We consider here 13 crystals of four elements, whose minimum direct gaps were computed with LDA (VWN) in FLEUR and are listed in the table that follows. The crystal structures had previously been relaxed with PBE. The mean atomic mass is not a result of the calculations but follows directly from the chemical formula. Not all of these crystals need be obtainable in practice, and calculations of this sort cannot settle the matter. Some exist only on paper.

| crystal | minimum direct gap (eV) | mean atomic mass (u) |
|---|---|---|
| Mg2SiSnO6 (R3) | 3.370 | 29.14 |
| La2MgTiO6 (R-3) | 3.210 | 44.60 |
| Li2TaNbO6 (R-3) | 2.876 | 38.37 |
| Sr2ZrTiO6 (I4/m) | 2.547 | 41.03 |
| CaTi2PbO6 (P4/mmm) | 1.953 | 43.90 |
| SrTi2PbO6 (P4/mmm) | 1.918 | 48.65 |
| BaMgTeSe (R3m) | 1.528 | 92.05 |
| CdPbSeS (R3m) | 1.406 | 107.66 |
| MgCdSeS (Pmm2) | 1.329 | 61.94 |
| LaAgSO (P4/nmm) | 1.171 | 73.71 |
| ZnCdSeS (Pmm2) | 0.625 | 72.21 |
| Sr2InSbN4 (C2/m) | 0.560 | 58.48 |
| GeSnTeSe (R3m) | 0.399 | 99.48 |

Of the crystals in the table, Mg2SiSnO6 has the largest minimum direct gap, at 3.370 eV, and GeSnTeSe the smallest, at 0.399 eV. The mean atomic mass and the minimum direct gap broadly move in opposite directions: where the one is higher, the other is usually smaller. Compare BaMgTeSe with Sr2InSbN4: the mean atomic mass is higher for BaMgTeSe (92.05 u, against 58.48 u), whereas the minimum direct gap is larger (1.528 eV, against 0.560 eV). For the other crystals the mean minimum direct gap is 0.975 eV, while for the 7 that contain oxygen it is 2.435 eV. La2MgTiO6 and CaTi2PbO6 have almost the same mean atomic mass (44.60 u and 43.90 u), but clearly different minimum direct gaps: 3.210 eV and 1.953 eV.